Calculated values of the density and volume per atom are reported for 11 crystals of space group I4_1/amd. VASP 6.6.1 was used throughout, with PBEsol as the method. The values of the mean atomic mass follow from the formula of each crystal and are not computed quantities.

| crystal | mean atomic mass (u) | density (g/cm³) | volume per atom (Å³) |
|---|---|---|---|
| Ge | 72.63 | 6.6 | 18.37 |
| AgCl | 71.66 | 5.1 | 23.46 |
| Cs2SbCl6 | 66.70 | 3.6 | 30.64 |
| NbWSi4 | 64.85 | 7.8 | 13.88 |
| BaSi2 | 64.50 | 4.3 | 24.89 |
| CsReO4 | 63.85 | 5.0 | 21.30 |
| CaGa2 | 59.84 | 4.5 | 22.02 |
| BaO2 | 56.44 | 3.9 | 23.75 |
| GdNbO4 | 52.36 | 5.9 | 14.80 |
| LiGe | 39.78 | 4.3 | 15.37 |
| Cu3O4 | 36.38 | 5.9 | 10.21 |

- The smallest volume per atom is obtained for Cu3O4, with 10.21 Å³, and the largest for Cs2SbCl6, with 30.64 Å³.
- Crystals with a larger volume per atom tend to have a lower density.
- Contrary to this tendency, AgCl has a larger volume per atom than LiGe (23.46 Å³ against 15.37 Å³), while its density is higher (5.1 g/cm³ against 4.3 g/cm³).
- Since the density is the mean atomic mass divided by the volume per atom, the larger volume per atom of AgCl is compensated by its heavier atoms. With a mean atomic mass of 71.66 u against 39.78 u for LiGe, AgCl is therefore the denser of the two.